### A table of ionisation energy, minimum direct gap and electron affinity for films with (0001) faces

For this table we took 11 films with (0001) faces and ran PBE0@PBE calculations in GPAW to get their ionisation energy, minimum direct gap and electron affinity. The structures we used had already been relaxed with PBE, a different method from the one used here.

```
crystal	crystal structure	film	ionisation energy (eV)	minimum direct gap (eV)	electron affinity (eV)
GeO2(0001)	P3_121	5.8 Å	9.993	4.6	5.4
In2O3(0001)	R-3c	14.8 Å	7.909	3.2	4.7
Ge15P2N18(0001)	–	8 Å, P at the surface	6.969	2.8	4.2
GaInO3(0001)	R-3	19.1 Å	7.839	3.7	4.1
SiO2(0001)	–	7 Å, O at the surface	10.226	6.2	4.0
Ge15As2N18(0001)	–	8 Å, As at the surface	6.744	2.8	4.0
Ga2O3(0001)	R-3c	6.8 Å	8.767	5.3	3.5
Si5S2O8(0001)	–	9 Å, S at the surface	8.368	4.9	3.5
SiGe(0001)	R-3m	12.9 Å, H-capped	5.269	2.3	3.0
AlGaO3(0001)	R-3	13.4 Å	8.217	6.1	2.2
Li3Sb(0001)	P6_3/mmc	12.5 Å	3.805	2.7	1.8
```

Looking down the minimum direct gap column, SiO2(0001) came out on top with 6.2 eV, while SiGe(0001) was at the other end with 2.3 eV. There was a rough trend: a larger minimum direct gap tended to come with a higher ionisation energy. Take AlGaO3(0001) and GeO2(0001). AlGaO3(0001) had a larger minimum direct gap (6.1 eV vs. 4.6 eV) but a lower ionisation energy (8.217 eV vs. 9.993 eV), which went against the trend. We grouped together the 7 crystals that contain oxygen. Their minimum direct gap averaged 4.9 eV, while the other crystals averaged 2.6 eV.